We calculated the Poisson's ratio and density of 11 crystals of two elements with MACE-MPA-0, using MACE 0.3.16. The results are collected in the table.

```
crystal   structure  Poisson's ratio  density (g/cm³)
TaPt2        I4/mmm           0.3727            19.18
FeAu4          R-3m           0.4336            16.39
ThAu           Cmcm           0.4169            13.48
Ni3Ag          Cmmm           0.3155             9.33
FeCo6          R-3m           0.3179             8.75
VCu3       P6_3/mmc           0.3360             7.89
V7Mn         I4/mmm           0.3684             6.60
Al2Mo        P6/mmm           0.3445             5.52
SiSn3         P-4m2           0.3683             5.13
ZrAl3    Cu3Au type           0.2572             4.17
SiSe2        P3_221           0.2423             3.91
```

There is a tendency for the density to be higher when the Poisson's ratio is higher. Compare SiSn3 with Ni3Ag. The Poisson's ratio of SiSn3 is higher (0.3683 against 0.3155), while its density is lower (5.13 g/cm³ against 9.33 g/cm³), contrary to the tendency. The Poisson's ratio ranges from 0.2423 for SiSe2 to 0.4336 for FeAu4. Two crystals of nearly equal Poisson's ratio, TaPt2 at 0.3727 and V7Mn at 0.3684, have a clearly different density, namely 19.18 g/cm³ and 6.60 g/cm³.